Below, 12 sheets that contain oxygen are compared by their mean nearest-neighbour distance and band gap. Every entry is a calculated result, obtained with PBE+D3(BJ) in Quantum ESPRESSO 7.5.

```
crystal            form  mean nearest-neighbour distance (Å)  band gap (eV)
Sr2CuI2O2  single layer                                2.563            0.0
InClO      single layer                                2.280            2.7
Hg2SiO4    single layer                                1.736            2.8
CuSnO2         2 layers                                2.024            0.0
LaIO       single layer                                2.755            3.5
GaInO2     single layer                                2.039            0.8
BiIO       single layer                                2.694            1.6
PbO            3 layers                                2.253            2.2
Ge2CO2         5 layers                                1.846            1.5
Tl2O       single layer                                2.559            1.0
Si2CO2         3 layers                                1.716            2.7
In2Cd2O5       2 layers                                2.243            0.7
```

With mean nearest-neighbour distances of 2.253 Å and 2.243 Å, PbO and In2Cd2O5 are close in mean nearest-neighbour distance. In band gap they are far apart, at 2.2 eV and 0.7 eV. The band gap does not follow the mean nearest-neighbour distance in any evident way.